## Crystals that contain zinc compared by density and volume per atom

Calculated values of density and volume per atom for 8 crystals that contain zinc are collected in the table. The calculations used HSE12s in the unnamed code. The column of mean atomic mass follows from the formula alone.

```
crystal       structure  mean atomic mass (u)  density (g/cm³)  volume per atom (Å³)
V2Zn5Al            C222                 56.97              6.1                  15.4
Cu2ZnSnS4           I-4                 54.93              4.5                  20.3
LaZnSi         P6_3/mmc                 77.46              5.7                  22.7
SrZnSi         P6_3/mmc                 60.36              4.1                  24.2
SrZn2O3            Cmmm                 44.40              5.3                  13.8
BaZnSi         P6_3/mmc                 76.93              4.7                  27.3
BaZn3O4            Cmmm                 49.68              5.3                  15.5
Zn2Si      antifluorite                 52.95              5.1                  17.4
```

Looking at the volume per atom alone, the range runs from 13.8 Å³ for SrZn2O3 to 27.3 Å³ for BaZnSi. As a rule, a higher mean atomic mass goes with a larger volume per atom in this table.

Compare V2Zn5Al with Zn2Si: V2Zn5Al has the higher mean atomic mass, 56.97 u against 52.95 u, and still its volume per atom (15.4 Å³) is smaller than that of Zn2Si (17.4 Å³). A mean volume per atom of 22.9 Å³ belongs to the 4 crystals that contain silicon. For the remaining crystals it is 16.2 Å³.